Calculated quantities: density of states near the Fermi level and work function. Set: 19 films with (110) faces that contain nitrogen. Method: PBE. Program: GPAW.

| crystal | crystal structure | film | DOS within 0.2 eV of the Fermi level (states/eV per atom) | work function (eV) |
|---|---|---|---|---|
| AlFe2N3(110) | – | 9 Å, Al at the surface | 0.40 | 4.5 |
| Zr2Ti3N5(110) | – | 8 Å, Zr at the surface | 0.56 | 3.3 |
| TiNb2CN2(110) | I4mm | 8.8 Å | 0.49 | 3.2 |
| TiN(110) | rock salt | 7.5 Å | 0.51 | 3.0 |
| ZrN(110) | rock salt | 9.7 Å | 0.37 | 2.8 |
| Zr2TiN3(110) | I4/mmm | 9.0 Å | 0.46 | 2.3 |
| Ti2CrN3(110) | I4/mmm | 8.4 Å | 0.27 | 3.4 |
| InN(110) | rock salt | 6.7 Å | 0.20 | 4.6 |
| Ti2N(110) | I4_1/amd | 4.4 Å | 1.31 | 3.3 |
| HfTi3N4(110) | P4/mmm | 4.3 Å | 0.57 | 2.7 |
| Ti2SiN(110) | – | 7 Å, N at the surface | 0.90 | 3.4 |
| ZrTiN2(110) | P4/mmm | 6.7 Å | 0.44 | 2.4 |
| Ti3Ta2N5(110) | – | 8 Å, Ta at the surface | 0.58 | 4.1 |
| WMoN2(110) | I4mm | 4.0 Å | 0.44 | 3.6 |
| HfNbCN(110) | P4/mmm | 11.2 Å | 0.42 | 3.2 |
| HfN(110) | rock salt | 8.0 Å | 0.62 | 3.7 |
| ZrTi2N3(110) | I4/mmm | 8.8 Å | 0.52 | 2.5 |
| ZrHfN2(110) | P4/mmm | 11.4 Å | 0.33 | 2.3 |
| Hf2TiCN2(110) | I4/mmm | 8.9 Å | 0.23 | 2.7 |

Sorting the entries by density of states near the Fermi level does not produce any recognizable order in work function. HfTi3N4(110) and Ti3Ta2N5(110) have nearly the same density of states near the Fermi level (0.57 states/eV per atom and 0.58 states/eV per atom) but clearly different work functions (2.7 eV and 4.1 eV). Of all entries, Ti2N(110) has the highest density of states near the Fermi level, 1.31 states/eV per atom, and InN(110) the lowest, 0.20 states/eV per atom.